### Crystals that contain magnesium: density, band gap and volume per atom

The density, band gap and volume per atom of 11 crystals that contain magnesium were calculated with TPSS in VASP and are listed below. No calculation is needed for the mean atomic mass, which follows from the formula.

| crystal | structure | density (g/cm³) | band gap (eV) | volume per atom (Å³) | mean atomic mass (u) |
|---|---|---|---|---|---|
| MgAu | CsCl type | 10.355 | 0.00 | 17.74 | 110.64 |
| MgPb3 | Cu3Au type | 9.332 | 0.00 | 28.73 | 161.48 |
| MgPb2TeO6 | Fm-3m | 8.642 | 2.63 | 12.73 | 66.23 |
| Mg2AgAu | P4/mmm | 8.204 | 0.00 | 17.88 | 88.36 |
| Mg2Pb | antifluorite | 5.218 | 0.00 | 27.14 | 85.27 |
| Mg4GePb | P4/mmm | 4.326 | 0.00 | 24.12 | 62.84 |
| Cs2Mg2SbP | P4mm | 3.847 | 1.19 | 33.61 | 77.86 |
| MgF2 | rutile | 3.113 | 7.29 | 11.08 | 20.77 |
| MgBe2N2 | P-3m1 | 3.026 | 4.10 | 7.72 | 14.07 |
| MgZnS2 | P-4m2 | 2.994 | 2.80 | 21.33 | 38.45 |
| Mg2Si | antifluorite | 1.984 | 0.16 | 21.39 | 25.56 |

In most cases, the crystal with the higher mean atomic mass has the smaller band gap. An exception: the mean atomic mass of MgPb2TeO6 is higher than that of Mg2Si (66.23 u against 25.56 u), but its band gap is larger (2.63 eV against 0.16 eV).